**Computed longitudinal speed of sound and Young's modulus for crystals of two elements**

Below, 12 crystals of two elements are listed together with their longitudinal speed of sound and Young's modulus. All values were computed in the unnamed code with rVV10.

```
crystal,longitudinal speed of sound (km/s),Young's modulus (GPa)
TeSe5 (C2),3.0,36.31
PdSe2 (Pa-3),3.9,47.62
CdTe (rock salt),3.3,50.04
ZrTe2 (Pa-3),3.9,59.84
PdS2 (Pbca),4.1,60.03
ZrSe2 (I4_1/amd),4.1,72.16
GeSe (NiAs type),4.2,75.65
YCu (CsCl type),4.5,89.48
GeTe (rock salt),4.1,89.51
GeS (rock salt),5.4,110.12
MoSe2 (Pa-3),5.0,123.92
ThC (rock salt),4.7,184.39
```

No crystal in the table exceeds the Young's modulus of ThC (184.39 GPa), and none falls below that of TeSe5 (36.31 GPa). Young's modulus and longitudinal speed of sound are positively correlated in this set: crystals whose Young's modulus is higher mostly have a higher longitudinal speed of sound. One exception concerns GeTe and GeSe. The Young's modulus is higher for GeTe (89.51 GPa) than for GeSe (75.65 GPa), whereas the longitudinal speed of sound is lower for GeTe (4.1 km/s) than for GeSe (4.2 km/s). Separating the 4 crystals that contain tellurium from the others gives mean Young's moduli of 58.93 GPa and 95.42 GPa, respectively.